For 13 crystals of space group Pm-3m I have put together the Debye temperature and elastic constant C44 below. None of these numbers are measured. They come from SevenNet-0 calculations run in SevenNet 0.13.0. Only the mean atomic mass is not a calculated value here. It is taken from the formula of each crystal.

```
crystal   elastic Debye temperature (K)  C44 (GPa)  mean atomic mass (u)
Sc3TiN4                             705         92                 29.85
Zr3VC4                              685        114                 46.58
Ti3TaC4                             666        112                 46.57
TiGa3N4                             632        122                 39.13
Y3InP4                              354         33                 63.18
Ca3PbF8                             353         24                 39.95
TaMo3C4                             343         33                 64.61
As                                  339         22                 74.92
Ca3InO                              336         36                 50.21
Ca3SnSe                             277         15                 63.58
Na3AuO                              250         18                 56.39
SrSn3Te4                            185         10                119.27
Pd3RuSi8                            184          8                 53.75
```

Of the crystals in the table, Sc3TiN4 has the highest Debye temperature (705 K) and Pd3RuSi8 the lowest Debye temperature (184 K). On the whole, the Debye temperature goes up with the elastic constant C44: where the elastic constant C44 is higher, the Debye temperature is mostly higher too.

The tendency does not hold for TiGa3N4 and Sc3TiN4. Although TiGa3N4 has a higher elastic constant C44 (122 GPa against 92 GPa), its Debye temperature (632 K) is lower than that of Sc3TiN4 (705 K). Averaged over the 3 crystals that contain titanium, the Debye temperature is 668 K. For the remaining crystals the mean is 331 K.